## Films with (11-20) faces: mean nearest-neighbour distance and density of states near the Fermi level

For 12 films with (11-20) faces, the table gives the mean nearest-neighbour distance and density of states near the Fermi level as calculated in VASP 6.6.1 at the r2SCAN level.

| crystal | crystal structure | film | mean nearest-neighbour distance (Å) | DOS within 0.2 eV of the Fermi level (states/eV per atom) |
|---|---|---|---|---|
| GaInTe2(11-20) | R-3m | 8.5 Å | 2.800 | 0.35 |
| In3Pd2(11-20) | P-3m1 | 9.1 Å | 2.733 | 0.38 |
| PtRu(11-20) | WC type | 6.8 Å | 2.585 | 1.43 |
| CuIr(11-20) | R-3m | 4.0 Å | 2.511 | 0.96 |
| NiCuSb2(11-20) | P-3m1 | 4.0 Å | 2.467 | 0.50 |
| Ni2BiAs(11-20) | P-6m2 | 5.7 Å | 2.414 | 0.69 |
| HfBe2(11-20) | P6/mmm | 3.8 Å | 2.312 | 1.01 |
| ZrBeB(11-20) | P-6m2 | 8.5 Å | 2.095 | 0.43 |
| TaWN2(11-20) | P-6m2 | 5.8 Å | 2.091 | 0.51 |
| TaNbC2(11-20) | P-6m2 | 5.5 Å | 2.078 | 0.23 |
| ZrTiN2(11-20) | P-6m2 | 7.6 Å | 2.074 | 0.45 |
| YB2(11-20) | P6/mmm | 9.8 Å | 2.059 | 0.47 |

Sorting the rows by mean nearest-neighbour distance leaves the density of states near the Fermi level without any recognisable pattern. The density of states near the Fermi level is highest for PtRu(11-20), at 1.43 states/eV per atom, and lowest for TaNbC2(11-20), at 0.23 states/eV per atom.